**Computed elastic constant C11, mean nearest-neighbour distance and Poisson's ratio of crystals that contain antimony**

We calculated elastic constant C11, mean nearest-neighbour distance and Poisson's ratio for 13 crystals that contain antimony. The method was r2SCAN, and the program was VASP.

\begin{tabular}{lrrr}
\hline
crystal & C11 (GPa) & mean nearest-neighbour distance (Å) & Poisson's ratio \\
\hline
Ru3Sb (Cu3Au type) & 318 & 2.7741 & 0.373 \\
Cs2AgSbBr6 (Fm-3m) & 43 & 3.0369 & 0.324 \\
Ta3Sb (Pm-3n) & 389 & 2.7155 & 0.299 \\
CdSnSb2 (I-42d) & 60 & 2.8302 & 0.296 \\
Nb3Sb (Pm-3n) & 330 & 2.7169 & 0.292 \\
CaCd2Sb2 (P-3m1) & 86 & 2.9607 & 0.289 \\
In4Sb3As (P-43m) & 67 & 2.7445 & 0.289 \\
GaSb (wurtzite) & 102 & 2.6518 & 0.244 \\
Ga3SbAsP (P3m1) & 128 & 2.4439 & 0.238 \\
KMgSb (P4/nmm) & 60 & 3.1569 & 0.238 \\
KHgSb (P6\_3/mmc) & 77 & 3.1286 & 0.235 \\
InSbTe2 (R-3m) & 71 & 3.1521 & 0.232 \\
NaSbO3 (cubic perovskite) & 422 & 2.1124 & 0.229 \\
\hline
\end{tabular}

The highest Poisson's ratio belongs to Ru3Sb. The lowest belongs to NaSbO3. Knowing the elastic constant C11 of a crystal here says little about its Poisson's ratio.